Calculated effective hole mass, mean nearest-neighbour distance, band gap and density of crystals that contain scandium

Below are the effective hole mass, mean nearest-neighbour distance, band gap and density of 12 crystals that contain scandium. They were calculated with r2SCAN. The program was VASP.

<table>
<tr><th>crystal</th><th>structure</th><th>hole mass (mₑ)</th><th>mean nearest-neighbour distance (Å)</th><th>band gap (eV)</th><th>density (g/cm³)</th></tr>
<tr><td>ScAg2SbS4</td><td>P2/m</td><td>0.19</td><td>2.6751</td><td>0.54</td><td>5.22</td></tr>
<tr><td>Y2Sc5InN8</td><td>C222</td><td>0.40</td><td>2.2636</td><td>0.89</td><td>5.24</td></tr>
<tr><td>Sc3AlN4</td><td>P2_1/m</td><td>0.42</td><td>2.1701</td><td>0.66</td><td>4.23</td></tr>
<tr><td>Y3Sc2AlN6</td><td>Cm</td><td>0.46</td><td>2.2172</td><td>0.72</td><td>5.10</td></tr>
<tr><td>YSc2Al2N5</td><td>C2/m</td><td>0.48</td><td>2.1349</td><td>1.19</td><td>4.61</td></tr>
<tr><td>YScGaN3</td><td>Pm</td><td>0.59</td><td>2.1673</td><td>1.41</td><td>5.62</td></tr>
<tr><td>Li2YScS4</td><td>C2/m</td><td>0.83</td><td>2.6114</td><td>2.07</td><td>3.00</td></tr>
<tr><td>YScBN3</td><td>C2/m</td><td>1.17</td><td>1.7999</td><td>0.69</td><td>4.71</td></tr>
<tr><td>ScBN2</td><td>P3m1</td><td>1.19</td><td>1.6918</td><td>2.47</td><td>3.40</td></tr>
<tr><td>ScAl2Ga2InN6</td><td>Cm</td><td>1.46</td><td>1.9447</td><td>2.45</td><td>4.95</td></tr>
<tr><td>KScSn2O6</td><td>Amm2</td><td>1.58</td><td>2.0939</td><td>2.07</td><td>5.22</td></tr>
<tr><td>Ba2ScNbO6</td><td>Pmm2</td><td>1.68</td><td>2.1493</td><td>1.58</td><td>5.96</td></tr>
</table>

Crystals with a larger effective hole mass mostly have a larger band gap as well. Compare YScBN3 with YSc2Al2N5. The effective hole mass is larger for YScBN3 (1.17 mₑ against 0.48 mₑ). The band gap is smaller for YScBN3 (0.69 eV against 1.19 eV). This runs against the tendency. Compare YScBN3 with ScBN2. Their effective hole mass is close, at 1.17 mₑ and 1.19 mₑ. Their band gap is clearly different, at 0.69 eV and 2.47 eV. The band gap ranges from 0.54 eV for ScAg2SbS4 to 2.47 eV for ScBN2.

Not every crystal here has necessarily been made. The calculations cannot tell us which ones can be. Some exist only on paper.